Recorded below are the density of states near the Fermi level and mean nearest-neighbour distance of 14 films with (010) faces that contain tungsten. Every value was calculated with PBEsol using the unnamed plane-wave code.

```
crystal         crystal structure                     film  DOS within 0.2 eV of the Fermi level (states/eV per atom)  mean nearest-neighbour distance (Å)
TiWO4(010)                   Cmmm                   13.7 Å                                                      0.622                               1.9409
NbWO4(010)                   Cmmm                   10.6 Å                                                      0.451                               1.9552
Ru2W2SeO7(010)                  –  14 Å, Se at the surface                                                      0.461                               1.9981
ThWB4(010)                   Cmmm                   14.4 Å                                                      0.364                               2.0366
W2C(010)                     Pbcn                    6.0 Å                                                      0.648                               2.0691
Nb2WCN2(010)                 Amm2                    5.9 Å                                                      0.522                               2.0978
TaWMoP3(010)                 Amm2                    4.9 Å                                                      0.569                               2.4415
WMo2(010)                    C2/m                    4.4 Å                                                      1.054                               2.5498
WMo(010)                     Imma                    4.4 Å                                                      1.064                               2.5663
W3Mo2(010)                   Fmmm                    4.5 Å                                                      0.924                               2.5699
VW3(010)                     Cmmm                   11.1 Å                                                      0.768                               2.6382
TiW(010)                     Cmmm                    9.0 Å                                                      1.413                               2.6568
TiW7(010)                    Cmmm                   11.2 Å                                                      0.786                               2.6833
TaW(010)                     P2/m                   15.9 Å                                                      0.823                               2.7155
```

No crystal in the table exceeds TiW(010) in density of states near the Fermi level (1.413 states/eV per atom), and none falls below ThWB4(010) (0.364 states/eV per atom). Sorting the table by density of states near the Fermi level shows the mean nearest-neighbour distance increasing for the most part. An exception is WMo(010): its density of states near the Fermi level is higher than that of TiW7(010) (1.064 states/eV per atom against 0.786 states/eV per atom), yet its mean nearest-neighbour distance is smaller (2.5663 Å against 2.6833 Å).